Worked example: maximum zone-centre phonon frequency without LO shift, minimum optical phonon frequency and formation energy of crystals of space group I4/mmm that contain aluminium

Consider the following 8 crystals of space group I4/mmm that contain aluminium. Their maximum zone-centre phonon frequency without LO shift, minimum optical phonon frequency and formation energy were calculated using VASP 6.6.1 at the LDA level, and the results are given in the table. Unlike the other columns, the mean atomic mass needs no calculation beyond the formula itself.

| crystal | max. phonon at Γ, no LO shift (cm⁻¹) | mean atomic mass (u) | min. optical phonon at Γ (cm⁻¹) | formation energy (eV/atom) |
|---|---|---|---|---|
| Al3Mo | 383 | 44.2 | 199 | −0.2649 |
| NaZn2Al2 | 373 | 41.5 | 112 | 0.0786 |
| NbAl3 | 363 | 43.5 | 174 | −0.4494 |
| TiAl3 | 354 | 32.2 | 205 | −0.4234 |
| SrAl2Ag2 | 314 | 71.5 | 42 | −0.2799 |
| KZn2Al2 | 285 | 44.8 | 40 | 0.0999 |
| RbZn2Al2 | 247 | 54.0 | 38 | 0.1544 |
| CsZn2Al2 | 238 | 63.5 | −31 | 0.2003 |

As a general tendency, where the maximum zone-centre phonon frequency without LO shift is higher, the minimum optical phonon frequency is higher too. Compare NaZn2Al2 with TiAl3. The maximum zone-centre phonon frequency without LO shift of NaZn2Al2 is higher (373 cm⁻¹ against 354 cm⁻¹), while its minimum optical phonon frequency is lower (112 cm⁻¹ against 205 cm⁻¹).

Of the crystals listed, 4 contain zinc. Their mean minimum optical phonon frequency is 40 cm⁻¹, against 155 cm⁻¹ for the others. Going down the group, the minimum optical phonon frequency decreases without a break: NaZn2Al2 112 cm⁻¹, KZn2Al2 40 cm⁻¹, RbZn2Al2 38 cm⁻¹, CsZn2Al2 −31 cm⁻¹. The highest minimum optical phonon frequency in the table belongs to TiAl3, at 205 cm⁻¹, and the lowest to CsZn2Al2, at −31 cm⁻¹. Before going further, check the phonon frequencies in the table for negative values. By convention these denote imaginary frequencies, which show that the structure is not stable as it stands.